For 13 films that contain tungsten, the density of states near the Fermi level and work function were calculated with LDA using VASP 6.6.1, and the results are given below. These calculations were performed on structures that had already been relaxed at the PBEsol level.

| crystal | crystal structure | film | DOS within 0.2 eV of the Fermi level (states/eV per atom) | work function (eV) |
|---|---|---|---|---|
| NbWMo(001) | – | 10 Å, Mo at the surface | 1.542 | 4.189 |
| HfW(110) | CsCl type | 11.6 Å | 1.352 | 4.548 |
| IrW(100) | – | 11 Å, Ir at the surface | 0.720 | 5.324 |
| CoW2B2(100) | Immm | 6.3 Å | 0.557 | 4.996 |
| ReW4(0001) | R-3m | 4.5 Å | 1.137 | 4.181 |
| NbWSi4(100) | C2/m | 8.0 Å | 0.580 | 4.430 |
| VW(010) | Cmmm | 4.4 Å | 1.399 | 4.896 |
| WGe2(110) | I4/mmm | 7.0 Å | 0.640 | 4.670 |
| Al12W(001) | Im-3 | 11.3 Å | 0.402 | 4.232 |
| WP2(010) | Cmc2_1 | 11.1 Å | 0.385 | 5.112 |
| V7W2(111) | – | 8 Å, W at the surface | 1.080 | 4.394 |
| WO2(001) | rutile | 6.7 Å | 0.181 | 4.457 |
| Ti2WGe6(001) | C222 | 20.1 Å | 0.529 | 4.198 |

At the upper end of the range of work function lies IrW(100) with 5.324 eV. At the lower end lies ReW4(0001) with 4.181 eV. When the crystals are ordered by work function, the values of the density of states near the Fermi level show no clear trend. NbWMo(001) and Ti2WGe6(001) have nearly the same work function (4.189 eV and 4.198 eV), but clearly different values of the density of states near the Fermi level (1.542 states/eV per atom and 0.529 states/eV per atom).